The table below gives the calculated bulk modulus, mean nearest-neighbour distance, density and shear modulus of 16 crystals that contain oxygen, obtained with MACE-MPA-0 in MACE 0.3.16.

```
crystal,bulk modulus (GPa),mean nearest-neighbour distance (Å),density (g/cm³),shear modulus (GPa)
TaIrO4 (Pmn2_1),213,1.98,10.389,76.00
PtRuO4 (Cmmm),192,1.99,8.945,60.73
MgHgO2 (Amm2),87,2.15,7.951,32.51
HfGeO4 (Pmmm),190,1.98,7.680,97.22
LuSc2TaO7 (C222_1),156,2.04,7.019,89.38
TiIrMo2O8 (P2/m),203,2.00,6.688,67.22
HfTi2O5 (Cm),105,2.00,6.032,40.15
Sr2MgBiO6 (Fm-3m),99,2.23,5.828,50.66
ScInO3 (P-3m1),126,2.15,5.687,28.41
ScInO3 (Pna2_1),163,2.11,5.660,73.92
ZrSiGeSnO8 (P-1),189,1.88,5.643,104.52
Sc3BiO6 (R3),146,2.12,5.572,64.00
BaSrCu2O4 (P-1),84,2.07,5.421,37.95
ZrSi2GeO8 (P2/m),236,1.84,4.992,139.72
Cr2SO9 (Cmmm),96,1.73,3.113,50.17
CaMgO4 (P2_1/c),111,1.74,3.074,41.01
```

In most cases a crystal with a higher bulk modulus also has a higher shear modulus. The tendency does not hold for PtRuO4 against LuSc2TaO7: the bulk modulus is higher for PtRuO4 (192 GPa against 156 GPa), whereas its shear modulus is lower (60.73 GPa against 89.38 GPa). Likewise, ScInO3 (P-3m1) has a higher bulk modulus than Cr2SO9 (126 GPa and 96 GPa respectively), although the shear modulus of ScInO3 (P-3m1), 28.41 GPa, is lower than that of Cr2SO9, 50.17 GPa.